**The band gap and Poisson's ratio of crystals of space group I-4**

Each row of the table is one of 13 crystals of space group I-4. The band gap and Poisson's ratio are given for each. The calculations used PBEsol and were run in the unnamed plane-wave code.

| crystal | band gap (eV) | Poisson's ratio |
|---|---|---|
| MnAlCdAgO4 | 0.000 | 0.4403 |
| SrCdSn2P4 | 0.329 | 0.4041 |
| NaGa2AgTe4 | 0.716 | 0.3967 |
| Na2GaInS4 | 2.229 | 0.3514 |
| MgZnGaAgS4 | 1.778 | 0.3502 |
| MgCd2HgTe4 | 0.672 | 0.3499 |
| CdCuAgGeTe4 | 0.000 | 0.3440 |
| LiAgB2Se4 | 1.787 | 0.3282 |
| LiAgB2O4 | 2.563 | 0.3189 |
| MgZnGe2As4 | 0.312 | 0.2875 |
| MgBeGe2As4 | 0.505 | 0.2737 |
| Al5Sb4As | 1.149 | 0.2715 |
| Ga2CdSe4 | 1.366 | 0.2653 |

In this set, MnAlCdAgO4 has the highest Poisson's ratio: 0.4403. Ga2CdSe4 lies at the other end, with 0.2653. Look at the Poisson's ratio and band gap columns side by side. No clear trend appears in this set. In this table, 3 crystals contain arsenic. Their mean Poisson's ratio is 0.2776. The remaining crystals average 0.3549.